# Maximum gap near the Fermi level and defect formation energy in point defects in crystals that contain selenium

Calculations with PBEsol in Quantum ESPRESSO provide the maximum gap near the Fermi level and defect formation energy of the 15 point defects in crystals that contain selenium compiled below.

| crystal | crystal structure | defect | max. gap near the Fermi level (eV) | defect formation energy (eV) |
|---|---|---|---|---|
| Mg3Zn5Se4S4 | Pm | O interstitial, cell of 33 atoms | 1.59 | -0.828 |
| Mg3SeS2 | I-4m2 | O interstitial, cell of 31 atoms | 2.37 | -0.780 |
| Mn2SeS | R-3m | S-on-Se antisite, cell of 28 atoms | 0.33 | -0.377 |
| ZnCd3Te3Se | R3m | Cd-on-Zn antisite, cell of 32 atoms | 0.35 | 0.008 |
| Pb4Te2SeS | Pmm2 | S-on-Se antisite, cell of 32 atoms | 0.21 | 0.030 |
| MgZn3CdSe5 | Imm2 | Cd-on-Zn antisite (site 2 of 3), cell of 30 atoms | 1.15 | 0.228 |
| CdCu2SiSe4 | I-4 | Cu vacancy (site 2 of 2), cell of 31 atoms | 0.65 | 0.295 |
| MoTeSe | – | Te vacancy, sheet, cell of 35 atoms | 0.96 | 1.925 |
| AlTlSeS | R3m | S vacancy, cell of 27 atoms | 0.25 | 2.370 |
| Cd4TeSe3 | P-43m | Te-on-Cd antisite, cell of 32 atoms | 0.40 | 2.552 |
| ZnCdSe2 | P-4m2 | Se vacancy, +3% biaxial strain in the (001) plane, cell of 31 atoms | 1.17 | 2.802 |
| Mo3Te2Se3S | – | Se vacancy (site 2 of 3), sheet, cell of 26 atoms | 0.87 | 2.830 |
| WTeSe | – | Se vacancy, sheet, cell of 35 atoms | 1.15 | 3.174 |
| Zn2Cd4Se3S3 | P3m1 | Se vacancy (next to 1 Cd and 3 Zn), cell of 35 atoms | 0.84 | 3.177 |
| Mg4Se3S | Pm | Mg vacancy (site 4 of 4), cell of 31 atoms | 2.29 | 5.279 |

Among the entries, the largest maximum gap near the Fermi level belongs to the O interstitial in Mg3SeS2, at 2.37 eV, and the smallest to the S-on-Se antisite in Pb4Te2SeS, at 0.21 eV. No clear relation between defect formation energy and maximum gap near the Fermi level is apparent in this table. The 4 crystals that contain magnesium have a mean maximum gap near the Fermi level of 1.85 eV, the others one of 0.65 eV.